Table of lattice parameter c, formation energy, density and band gap for crystals of space group Pnnm that contain selenium

Listed here are the lattice parameter c, formation energy, density and band gap of 6 crystals of space group Pnnm that contain selenium, each value calculated with PBEsol in VASP.

```
crystal	c (Å)	formation energy (eV/atom)	density (g/cm³)	band gap (eV)
GaSe	3.82	-0.4603	4.803	1.1
OsSe2	3.80	-0.2272	10.548	0.4
FeHSe2	3.61	-0.1844	6.548	0.0
LaAuSe2	4.57	-1.2208	7.522	1.3
CuSe2	3.72	-0.1157	6.497	0.0
FeSe2	3.55	-0.4676	7.435	0.3
```

- As a rule, the lattice parameter c and the band gap rise together in this table, though not in every case.
- The tendency does not hold for CuSe2 and FeSe2. The lattice parameter c of CuSe2 is larger (3.72 Å against 3.55 Å), but its band gap (0.0 eV) is smaller than that of FeSe2 (0.3 eV).
- With a lattice parameter c of 3.82 Å for GaSe and 3.80 Å for OsSe2, the two are close in lattice parameter c. Their band gap, however, is 1.1 eV and 0.4 eV.